# Computed outward shift of the neighbours, maximum shift of a host atom and gap between filled and empty levels for a set of point defects in crystals that contain tin

The table lists the outward shift of the neighbours, maximum shift of a host atom and gap between filled and empty levels of 20 point defects in crystals that contain tin, which I calculated with PBE in VASP.

```
crystal	crystal structure	defect	mean outward shift of neighbours (Å)	max. shift of a host atom (Å)	gap between filled and empty levels (eV)
Si4Ge3Sn3	R3m	Ge vacancy (next to 1 Ge and 3 Sn), cell of 29 atoms	-0.4	0.54	0.00
HfGe2SnO8	I-4	O vacancy (2-fold site), cell of 23 atoms	-0.3	0.33	1.60
Ge3Sn3N8	R3	Ge-on-Sn antisite, cell of 28 atoms	-0.2	0.19	0.35
CdSnO3	C2/m	O vacancy (next to 1 Cd and 2 Sn), cell of 29 atoms	-0.1	0.48	1.06
HfSnO4	F-43m	Hf vacancy, cell of 23 atoms	-0.1	0.13	0.00
HfSnS4	Imma	Hf-on-Sn antisite, cell of 24 atoms	0.0	0.09	0.13
Si4SnC5	R3m	C vacancy (site 4 of 5), cell of 29 atoms	0.0	0.20	0.00
TiNiSn	half-Heusler	Sn-on-Ti antisite, cell of 24 atoms	0.0	0.06	0.08
Zn3Sn2PbP6	P-4m2	P vacancy (site 3 of 3), cell of 23 atoms	0.0	0.42	0.00
Ge4SnTe4S	R3m	Ge vacancy (site 1 of 4), cell of 29 atoms	0.1	0.16	0.00
Hf3SnO8	P-43m	O vacancy (3-fold site), cell of 23 atoms	0.1	0.59	2.32
Si3GeSn2N8	C2	Ge-on-Si antisite (site 1 of 2), cell of 28 atoms	0.1	0.11	1.63
MnSnO3	R-3	Sn-on-Mn antisite, cell of 40 atoms	0.1	0.19	0.83
Sn2SeS3	Imm2	S vacancy (site 2 of 3), cell of 23 atoms	0.1	0.46	0.39
SiGe2Sn	P3m1	Sn-on-Ge antisite (site 1 of 6), cell of 36 atoms	0.1	0.15	0.00
Sn3N4	Fd-3m	Sn vacancy (4-fold site), cell of 27 atoms	0.1	0.15	0.00
LiSn2SbO6	R3	Li-on-Sn antisite (site 1 of 2), cell of 30 atoms	0.2	0.84	0.00
SnO	–	Sn vacancy, sheet, cell of 35 atoms	0.3	0.30	0.00
SiSn3O8	C2/m	O vacancy (next to 1 Si), cell of 35 atoms	0.3	0.39	1.50
SnSeS	Imma	Sn vacancy (next to 2 S and 4 Se), cell of 23 atoms	0.4	0.85	0.17
```

Across these crystals, the maximum shift of a host atom shows no clear dependence on the gap between filled and empty levels. For the 8 crystals that contain oxygen, the gap between filled and empty levels averages 0.91 eV, while the others average 0.23 eV.